Poisson's ratio, elastic constant C44, minimum optical phonon frequency and elastic constant C11 of crystals that contain niobium from calculation

We calculated the Poisson's ratio, elastic constant C44, minimum optical phonon frequency and elastic constant C11 of 16 crystals that contain niobium with MACE-MPA-0 as implemented in MACE, and the table that follows reports the values obtained.

```
crystal             Poisson's ratio  C44 (GPa)  min. optical phonon at Γ (cm⁻¹)  C11 (GPa)
NbVBC (R3m)                   0.251        215                            198.7        473
NbNi3 (P6_3/mmc)              0.314         89                            112.2        366
ZrNb2VN4 (P3m1)               0.274        137                            111.8        512
NbAl2Ir (I-4m2)               0.363         55                            103.6        218
TiNbCo6 (P-6m2)               0.330         59                            100.8        343
NbWSiC (R3m)                  0.343         56                             96.9        261
ErNbO2 (R-3m)                 0.317        131                             93.4        384
TiNbW3N5 (P3m1)               0.307        140                             69.9        681
Ti3NbCo8 (R3m)                0.346         60                             63.2        291
Nb5Mo3 (P4/mmm)               0.399         22                             47.9        391
NbCo4Mo (F-43m)               0.354         69                             43.0        301
TaNb5N6 (P3m1)                0.410         41                             42.4        272
TiNbAl3Co3 (R-3m)             0.305         51                            -68.0        249
Ba2NbFeO6 (P4/mmm)            0.264         82                           -112.9        257
TiNbAsC (P4/mmm)              0.294         65                           -221.5        315
K2NbVO6 (Fm-3m)               0.241         93                           -296.5        337
```

Of all the crystals listed, TaNb5N6 shows the highest Poisson's ratio (0.410) and K2NbVO6 the lowest (0.241). As a rule, though not without exceptions, the crystals with a higher elastic constant C44 are those with a lower Poisson's ratio. One pair that departs from this trend is NbCo4Mo and TiNbAl3Co3. Although the elastic constant C44 of NbCo4Mo is higher (69 GPa compared with 51 GPa), its Poisson's ratio of 0.354 is higher than the 0.305 found for TiNbAl3Co3. The 3 crystals that contain vanadium have a mean Poisson's ratio of 0.255, while the remaining crystals average 0.334. Negative numbers in the following table of phonon frequencies represent imaginary frequencies. Their presence means that the structure is not stable in the form considered here. Calculations of this kind do not show whether all of these crystals can actually be made, and some of them exist only on paper.